We calculated the lattice parameters a of 17 crystals with the spinel structure that contain oxygen with CHGNet 0.3.0 in the chgnet package, and the results are listed below. We did not calculate the mean atomic mass. It is simply worked out from the chemical formula.

```
crystal  mean atomic mass (u)  a (Å)
ZnIn2O4                  51.3  9.039
MnAl2O4                  24.7  8.302
ZnRh2O4                  47.9  8.653
Na2WO4                   42.0  9.292
CaBi2O4                  74.6  9.996
Ti2MnO4                  30.7  8.646
MgRh2O4                  42.0  8.660
MgGa2O4                  32.5  8.454
Na2MoO4                  29.4  9.246
MgTi2O4                  26.3  8.523
Al2CuO4                  25.9  8.153
MgFe2O4                  28.6  8.547
AlFe2O4                  29.0  8.373
FeAl2O4                  24.8  8.249
CdAl2O4                  32.9  8.469
Ga2CuO4                  38.1  8.431
Ni2CuO4                  35.0  8.232
```

Looking down the lattice parameter a column, the largest value belongs to CaBi2O4 (9.996 Å) and the smallest to Al2CuO4 (8.153 Å). If you sort the crystals by lattice parameter a, the mean atomic mass generally climbs along with it, if not at every single step. MgTi2O4 goes against this: its lattice parameter a is larger than that of Ni2CuO4 (8.523 Å against 8.232 Å), yet its mean atomic mass is lower (26.3 u against 35.0 u). Na2MoO4 and Ga2CuO4 also go against the trend: Na2MoO4 has the larger lattice parameter a (9.246 Å against 8.431 Å), yet its mean atomic mass of 29.4 u is lower than the 38.1 u of Ga2CuO4.